### Bulk modulus, minimum optical phonon frequency and lattice parameter a across a set of crystals of space group P3m1 that contain arsenic

Calculated with PBE in GPAW 26.7.0, the bulk modulus, minimum optical phonon frequency and lattice parameter a of 14 crystals of space group P3m1 that contain arsenic are collected in the table below.

| crystal | bulk modulus (GPa) | min. optical phonon at Γ (cm⁻¹) | a (Å) |
|---|---|---|---|
| GaIn2Sb2As | 43.46 | 32.08 | 4.48 |
| Ga2BiAs | 45.24 | 33.67 | 4.30 |
| Al2InSb2As | 48.48 | 36.95 | 4.37 |
| AlGa2Sb2As | 50.82 | 42.69 | 4.30 |
| Al2GaSb2As | 52.20 | 43.99 | 4.30 |
| Al2BiAs | 49.57 | 44.63 | 4.28 |
| GaInAs2 | 54.25 | 45.37 | 4.21 |
| AlInBAs3 | 67.10 | 46.29 | 3.94 |
| Al2BSb2As | 63.58 | 48.85 | 4.05 |
| Al3SbAsP | 63.28 | 55.18 | 4.11 |
| Al2SbAs | 56.43 | 56.30 | 4.22 |
| AlBBiAs | 66.08 | 59.19 | 3.95 |
| AlGaBAs3 | 75.75 | 59.47 | 3.85 |
| AlBSbAs | 76.93 | 71.46 | 3.86 |

Of all entries, GaIn2Sb2As shows the largest lattice parameter a and AlGaBAs3 the smallest, with 4.48 Å and 3.85 Å respectively. The lattice parameter a and the bulk modulus tend to move in opposite directions: crystals with a larger lattice parameter a mostly show a lower bulk modulus. With a lattice parameter a of 4.30 Å, Al2GaSb2As exceeds Al2BiAs (4.28 Å) in this respect, yet the bulk modulus of Al2GaSb2As, 52.20 GPa, is higher than that of Al2BiAs, 49.57 GPa.